We ran LDA calculations in GPAW 26.7.0 for 12 crystals that contain lithium, and the table gives their effective electron masses. Unlike the other columns, the mean atomic mass comes from the formula and was not calculated.

```
crystal	structure	mean atomic mass (u)	electron mass (mₑ)
Li4GeS2O2	Cmcm	22	0.70
Li4NCl	R-3m	13	0.41
LiYSe2	R-3m	63	0.38
Li4BrN	R-3m	20	0.38
RbLiS	P4/nmm	41	0.31
LiBeAs	P4/nmm	30	0.31
NaLi2As	Heusler	28	0.29
Li2In2Se3S	C2	64	0.21
Cs2LiBiCl6	P4/mmm	69	0.20
Rb2LiBiCl6	P4/mmm	60	0.19
K2LiBiCl6	P4/mmm	51	0.19
LiGa2AgSe4	I-4	71	0.13
```

The effective electron mass ranges from 0.13 mₑ for LiGa2AgSe4 up to 0.70 mₑ for Li4GeS2O2. The effective electron mass and the mean atomic mass tend to move in opposite directions: a larger effective electron mass usually comes with a lower mean atomic mass. The tendency does not hold for LiYSe2 and NaLi2As. The effective electron mass of LiYSe2 is larger, at 0.38 mₑ against 0.29 mₑ, but its mean atomic mass is higher: 63 u against 28 u. Another case that does not fit is Li2In2Se3S compared with K2LiBiCl6. With 0.21 mₑ, Li2In2Se3S has a larger effective electron mass than K2LiBiCl6 with 0.19 mₑ, and still the mean atomic mass of Li2In2Se3S (64 u) is higher than that of K2LiBiCl6 (51 u). Calculations of this kind do not show whether all of these crystals can be made, and some of them exist only on paper.